The energy above the bulk and work function of 16 single layers that contain tellurium were calculated with PBE+D3(BJ), using VASP 6.6.1, and are collected in the table.

```
crystal      energy above the bulk (J/m²)  work function (eV)
ZrSnTe2Se2                            0.4                5.37
In2Te3                                0.5                5.33
ZrHf2Te2Se4                           0.4                4.92
Ge2P2Te                               0.6                4.92
NbAlTe4                               0.5                4.91
TaAlTe4                               0.5                4.88
TaWTe4                                0.7                4.85
ZrTe2                                 0.6                4.85
LaCeTe6                               0.5                4.79
SiTe2                                 0.4                4.71
Zr3TaTe8                              0.6                4.65
GaTlTeS                               0.3                4.54
WTe2                                  0.6                4.34
FeTe                                  0.6                4.25
Pt3Te2                                0.7                3.72
B2TeS2                                0.4                3.61
```

Sorting the crystals by energy above the bulk does not produce any clear ordering in work function.